## Comparing Young's modulus, lattice parameter a and elastic constant C11 across crystals with the half-Heusler structure

The Young's modulus, lattice parameter a and elastic constant C11 shown below were not measured but calculated, with MACE-MPA-0 in MACE, for 13 crystals with the half-Heusler structure.

```
crystal  Young's modulus (GPa)  a (Å)  C11 (GPa)
CaLiBi                    35.5  7.190      48.64
ZnGaAu                    21.3  6.138      73.74
ScPdSb                    94.1  6.368     127.79
FeSiAs                    25.3  5.520     129.72
CePdSn                    83.6  6.771     134.96
ScPtSb                   130.9  6.376     168.95
NiSiGe                    99.9  5.624     185.36
ScNiSb                   168.3  6.110     208.47
PtMoSi                    54.0  5.875     218.70
ZrNiGe                   187.4  5.896     238.88
TiFeP                    118.8  5.484     247.99
VRuSi                    154.6  5.759     255.59
TiIrAs                   119.4  5.964     256.45
```

As a rule of thumb for this table, a higher Young's modulus mostly comes with a higher elastic constant C11, even if not every pair of crystals follows it. The comparison of ScPtSb with PtMoSi goes against the trend. Although ScPtSb has the higher Young's modulus of the two, 130.9 GPa rather than 54.0 GPa, its elastic constant C11 is lower: 168.95 GPa against 218.70 GPa.

When only one element changes, moving down a group of the periodic table, we might expect a steady trend. In the series ScNiSb 168.3 GPa, ScPdSb 94.1 GPa, ScPtSb 130.9 GPa, however, the Young's modulus neither rises nor falls all the way. If we separate the crystals that contain nickel from the others, we find a mean Young's modulus of 151.9 GPa for these 3 and 83.8 GPa for the remaining ones.